# The density of states near the Fermi level and defect formation energy of point defects in crystals that contain vanadium from calculation

Here we turn to 11 point defects in crystals that contain vanadium. Their density of states near the Fermi level and defect formation energy, as listed in the table, come from calculations with r2SCAN performed in VASP 6.6.1.

| crystal | crystal structure | defect | DOS within 0.4 eV of the Fermi level (states/eV per atom) | defect formation energy (eV) |
|---|---|---|---|---|
| ZrVP | Pnma | V-on-P antisite, cell of 24 atoms | 0.57 | 4.89 |
| V2AlC | P6_3/mmc | C-on-Al antisite, cell of 32 atoms | 0.58 | 4.48 |
| VAlCo2 | Heusler | V vacancy, cell of 31 atoms | 0.48 | 3.45 |
| TiVC2 | R-3m | C interstitial, cell of 29 atoms | 0.34 | 3.32 |
| V15Ru | Pm-3m | V vacancy (site 1 of 4), cell of 31 atoms | 1.30 | 2.80 |
| VWN2 | Imm2 | N vacancy, cell of 31 atoms | 0.41 | 2.28 |
| VNi2 | Immm | V-on-Ni antisite, cell of 27 atoms | 0.90 | 1.67 |
| V3Al2WC2 | P3m1 | V-on-Al antisite (next to 6 Al, 3 V and 3 W), cell of 32 atoms | 0.56 | 0.71 |
| VB2 | P6/mmm | V vacancy, cell of 23 atoms | 0.31 | 0.23 |
| V4W3 | I4/mmm | V-on-W antisite (8-fold site), cell of 35 atoms | 1.05 | 0.01 |
| Nb2VCN2 | I4/mmm | Nb-on-V antisite, cell of 30 atoms | 0.48 | -0.07 |

No clear relation between density of states near the Fermi level and defect formation energy emerges from this table. A mean defect formation energy of 1.00 eV holds for the 3 crystals that contain tungsten, and one of 2.60 eV for all other entries. Within this set, the V-on-P antisite in ZrVP shows the highest defect formation energy and the Nb-on-V antisite in Nb2VCN2 the lowest.